Here we have calculated the density, mean nearest-neighbour distance and band gap for 11 crystals that contain tellurium, using r2SCAN+D3(BJ) as the method and the unnamed code as the program, and collected the results in a table. One column needs no calculation at all: the mean atomic mass comes straight from the formula of each crystal.

| crystal | density (g/cm³) | mean nearest-neighbour distance (Å) | band gap (eV) | mean atomic mass (u) |
|---|---|---|---|---|
| HfTe2 (CdI2 type) | 7.792 | 2.88 | 0.00 | 144.6 |
| Bi2Te3 (R-3m) | 7.607 | 3.10 | 0.70 | 160.2 |
| Hf4Te5S3 (Cm) | 7.109 | 2.67 | 0.00 | 120.7 |
| ZrSnTe4 (P2/m) | 6.164 | 2.91 | 0.00 | 120.1 |
| Zr4Te5S3 (Cm) | 5.363 | 2.69 | 0.00 | 91.6 |
| ZnBeTeSe (P222_1) | 5.245 | 2.37 | 2.03 | 70.2 |
| ZnBeTeSe (Pmm2) | 5.244 | 2.37 | 1.94 | 70.2 |
| ZnBeTeSe (Ima2) | 5.240 | 2.36 | 2.03 | 70.2 |
| Sn4TeS7 (P3m1) | 4.673 | 2.60 | 1.06 | 68.9 |
| Te2C (R-3c) | 4.269 | 1.90 | 1.17 | 89.1 |
| Te2H3C4NO (P-1) | 3.494 | 1.36 | 0.00 | 30.6 |

If we sort the table by mean nearest-neighbour distance, Bi2Te3 comes out on top with 3.10 Å, and Te2H3C4NO sits at the bottom with 1.36 Å. The density and the mean nearest-neighbour distance generally go up together here: where the density is higher, the mean nearest-neighbour distance is usually larger too. An exception can be found in ZnBeTeSe (P222_1) and Sn4TeS7. With 5.245 g/cm³, ZnBeTeSe (P222_1) has a higher density than Sn4TeS7 with 4.673 g/cm³, yet its mean nearest-neighbour distance (2.37 Å) is smaller than the mean nearest-neighbour distance of Sn4TeS7 (2.60 Å).